For this report I calculated the formation energy, mean nearest-neighbour distance and density of states near the Fermi level of 8 crystals that contain tungsten, using rVV10 in the unnamed code, and the results are gathered in the table below. The mean atomic mass in the table is not a calculated result, as it follows directly from the chemical formula.

| crystal | structure | formation energy (eV/atom) | mean nearest-neighbour distance (Å) | DOS within 0.2 eV of the Fermi level (states/eV per atom) | mean atomic mass (u) |
|---|---|---|---|---|---|
| TaWO4 | P-6m2 | -2.195 | 2.08 | 0.51 | 71 |
| HfWS4 | P-6m2 | -1.112 | 2.51 | 0.23 | 82 |
| HfWTe2S2 | P3m1 | -0.659 | 2.63 | 0.44 | 114 |
| PdWSe2S2 | Cm | -0.331 | 2.44 | 0.53 | 85 |
| PtWSe2S2 | C2/m | -0.282 | 2.48 | 0.48 | 100 |
| ReWTe2S2 | P3m1 | -0.179 | 2.55 | 0.52 | 115 |
| NbWTe4 | Cm | -0.169 | 2.78 | 0.56 | 131 |
| TaWTe4 | P-6m2 | -0.099 | 2.80 | 0.54 | 146 |

The data suggest that the mean nearest-neighbour distance tends to increase with the mean atomic mass, even if not every crystal follows this. PdWSe2S2 and HfWS4 are a case where the tendency fails, since PdWSe2S2 has the higher mean atomic mass (85 u compared with 82 u) but a mean nearest-neighbour distance that is smaller (2.44 Å compared with 2.51 Å).